Point defects in crystals that contain copper: calculated distance to the site's neighbours and change in volume per atom

The distance to the site's neighbours and change in volume per atom given here for 8 point defects in crystals that contain copper are results of SOGGA calculations run in VASP 6.6.1.

| crystal | crystal structure | defect | mean distance to neighbours (Å) | change in volume (%) |
|---|---|---|---|---|
| Cu2GeO4 | I4_1/amd | Ga-doped, cell of 28 atoms | 1.8647 | -0.20 |
| CuScO2 | P6_3/mmc | Hf-doped, cell of 32 atoms | 2.0848 | 0.45 |
| InCuSe2 | I-42d | Be-doped, cell of 32 atoms | 2.2466 | -0.35 |
| Cu | fcc | 3.7% Be | 2.4792 | -0.87 |
| CaCuO2 | P4/mmm | Bi-doped, cell of 32 atoms | 2.4849 | 1.74 |
| Cu2ZnSnSe4 | I-4 | Y-doped, cell of 32 atoms | 2.6963 | 0.66 |
| GaCuHg2Te4 | I-4 | Mg-doped, cell of 40 atoms | 2.7685 | 2.05 |
| In2CuAsSe2 | I-4m2 | Br-doped, cell of 30 atoms | 2.7847 | 1.97 |

- Br-doped In2CuAsSe2 has the largest distance to the site's neighbours in the set, 2.7847 Å, while Ga-doped Cu2GeO4 has the smallest distance to the site's neighbours, 1.8647 Å.
- Crystals with a larger change in volume per atom tend to have a larger distance to the site's neighbours.
- An exception appears when Ga-doped Cu2GeO4 is compared with Cu with 3.7% Be. With a change in volume per atom of -0.20 % against -0.87 %, Ga-doped Cu2GeO4 has the larger change in volume per atom, while its distance to the site's neighbours (1.8647 Å) is smaller than that of Cu with 3.7% Be (2.4792 Å).
- Averaged over the 3 crystals that contain oxygen, the distance to the site's neighbours is 2.1448 Å. The remaining crystals average 2.5951 Å.